We now look at 9 films with (001) faces. Their mean nearest-neighbour distance and surface energy, as given below, come from PBEsol calculations carried out in VASP 6.6.1.

| crystal | crystal structure | film | mean nearest-neighbour distance (Å) | surface energy (J/m²) |
|---|---|---|---|---|
| TaW2(001) | Fmmm | 6.7 Å | 2.7413 | 3.613 |
| Pd(001) | fcc | 5.8 Å | 2.7145 | 1.911 |
| NaCO2(001) | P2_1/c | 15.6 Å | 1.5258 | 1.763 |
| AlPt(001) | P2_13 | 9.7 Å | 2.5371 | 1.659 |
| Al2O3(001) | C2/m | 10.9 Å | 1.7665 | 1.658 |
| Zn2Al3(001) | Immm | 14.1 Å | 2.7492 | 1.039 |
| BaCeO3(001) | Pnma | 9.3 Å | 2.2601 | 0.854 |
| NaSi2(001) | P4_132 | 8.0 Å | 2.5696 | 0.567 |
| CsO2(001) | I4/mmm | 17.9 Å | 1.8536 | 0.114 |

- For this set of crystals, the mean nearest-neighbour distance and the surface energy vary without any clear link between them.
- Among these crystals, Zn2Al3(001) has the largest mean nearest-neighbour distance, at 2.7492 Å, and NaCO2(001) the smallest mean nearest-neighbour distance, at 1.5258 Å.
- The mean nearest-neighbour distance of TaW2(001) (2.7413 Å) is close to that of Pd(001) (2.7145 Å). Their surface energy, however, is quite different, 3.613 J/m² for TaW2(001) and 1.911 J/m² for Pd(001).